**The density of states near the Fermi level and defect formation energy of hydrogen interstitials in crystals that contain oxygen**

Below are 9 hydrogen interstitials in crystals that contain oxygen with their density of states near the Fermi level and defect formation energy. Every value comes from an r2SCAN calculation in VASP 6.6.1.

| crystal | crystal structure | defect | DOS within 0.4 eV of the Fermi level (states/eV per atom) | defect formation energy (eV) |
|---|---|---|---|---|
| Hf6O | P-31c | H interstitial, cell of 43 atoms | 0.523 | -0.3 |
| IrBiO4 | C2/c | H interstitial, cell of 37 atoms | 0.497 | -1.0 |
| IrO2 | I4_1/amd | H interstitial, cell of 31 atoms | 0.471 | -0.2 |
| Sr3Ir2O7 | Ccce | H interstitial, cell of 49 atoms | 0.444 | 0.2 |
| LaInO | P4/nmm | H interstitial, cell of 25 atoms | 0.364 | -0.1 |
| TiNbRu2O8 | Cmmm | H interstitial, cell of 25 atoms | 0.316 | -0.3 |
| TiIrO4 | Cmmm | H interstitial, cell of 25 atoms | 0.300 | -0.4 |
| TiIr2WO8 | Immm | H interstitial, cell of 25 atoms | 0.224 | 0.1 |
| Ba2FeBiO6 | Fm-3m | H interstitial, cell of 31 atoms | 0.142 | -0.7 |

No clear connection between the density of states near the Fermi level and the defect formation energy appears among these crystals. The H interstitial in Sr3Ir2O7 has the highest defect formation energy in the table, 0.2 eV, and the H interstitial in IrBiO4 has the lowest, at -1.0 eV. All defects are taken as neutral. Their energies are given for atoms exchanged with the pure elements.